# Change in volume per atom and distance to the site's neighbours computed for point defects in crystals that contain platinum

Listed below are the change in volume per atom and distance to the site's neighbours of 7 point defects in crystals that contain platinum. All values were calculated with PBE using CP2K 2026.2.

| crystal | crystal structure | defect | change in volume (%) | mean distance to neighbours (Å) |
|---|---|---|---|---|
| AlPt | P2_13 | Cd-doped, cell of 32 atoms | 1.6 | 2.7646 |
| YPtBi | R3m | 12.5% Zn, −1.5% biaxial strain in the (111) plane | 1.3 | 2.9457 |
| NaLiPt4 | F-43m | Pb-doped, cell of 24 atoms | 1.2 | 3.2090 |
| Al4Ni3Pt | R3 | 25% Ga | 0.8 | 2.7205 |
| CuAgPt | P3m1 | 11.1% Au | 0.7 | 2.8185 |
| Cs4PdPtC4 | P-3m1 | 8.33% Ba | -2.1 | 3.7721 |
| HfPtSi | half-Heusler | 25% Co | -3.5 | 2.5151 |

A change in volume per atom of 1.6 % is calculated for Cd-doped AlPt, the largest value in the table. The smallest, -3.5 %, belongs to HfPtSi with 25% Co. No clear relation between the distance to the site's neighbours and the change in volume per atom is seen in this table.